The electron affinity and ionisation energy in the following table are calculated values. They were obtained with PBE in SIESTA for 18 films that contain silicon. The crystal structures were relaxed beforehand with PBEsol, a different method from the one used for these calculations.

| crystal | crystal structure | film | electron affinity (eV) | ionisation energy (eV) |
|---|---|---|---|---|
| SiGeO4(100) | P-42_1m | 6.5 Å | 5.399 | 8.4 |
| ZnSiAs2(110) | I-42d | 4.0 Å | 4.202 | 5.4 |
| Si3Ge2C(11-20) | P3m1 | 3.6 Å | 4.247 | 4.8 |
| SiGeSn(11-20) | P3m1 | 6.2 Å, H-capped | 3.202 | 4.7 |
| Si3C(11-20) | P3m1 | 8.4 Å | 4.445 | 4.5 |
| Si2GeC(11-20) | P3m1 | 6.9 Å | 4.362 | 4.5 |
| VMnSi2(100) | P2_1 | 4.6 Å | 4.368 | 4.4 |
| CdSiTeC(11-20) | P3m1 | 5.8 Å | 4.290 | 4.4 |
| Si5C(100) | I-4m2 | 3.6 Å, H-capped | 3.386 | 4.4 |
| Si2Ge3Sn(010) | Imm2 | 6.1 Å, H-capped | 3.155 | 4.2 |
| VSiC2(11-20) | P3m1 | 7.8 Å | 4.149 | 4.2 |
| SiSn(001) | Pmma | 18.1 Å, H-capped | 3.987 | 4.1 |
| TiSiC2(11-20) | R3m | 9.5 Å | 3.171 | 3.9 |
| ScNbSi2(100) | Pmn2_1 | 3.7 Å | 3.831 | 3.8 |
| CaMgSi(010) | Pnma | 6.6 Å | 3.186 | 3.3 |
| ZrSiC2(11-20) | R3m | 9.9 Å | 2.483 | 3.3 |
| Sr2Ca2SiGe(100) | Pmn2_1 | 7.4 Å | 2.049 | 2.1 |
| SrCaSi(001) | Pnma | 13.5 Å | 1.007 | 1.6 |

Crystals with a higher ionisation energy tend to have a larger electron affinity as well. Not every pair fits. Take ZnSiAs2(110) (ionisation energy 5.4 eV, electron affinity 4.202 eV) and VMnSi2(100) (ionisation energy 4.4 eV, electron affinity 4.368 eV): ZnSiAs2(110) has the higher ionisation energy, yet its electron affinity is smaller. Comparing SiGeSn(11-20) with CdSiTeC(11-20) gives another case of this kind. Of the two, SiGeSn(11-20) has the higher ionisation energy (4.7 eV, compared with 4.4 eV), yet its electron affinity (3.202 eV) is smaller than that of CdSiTeC(11-20) (4.290 eV).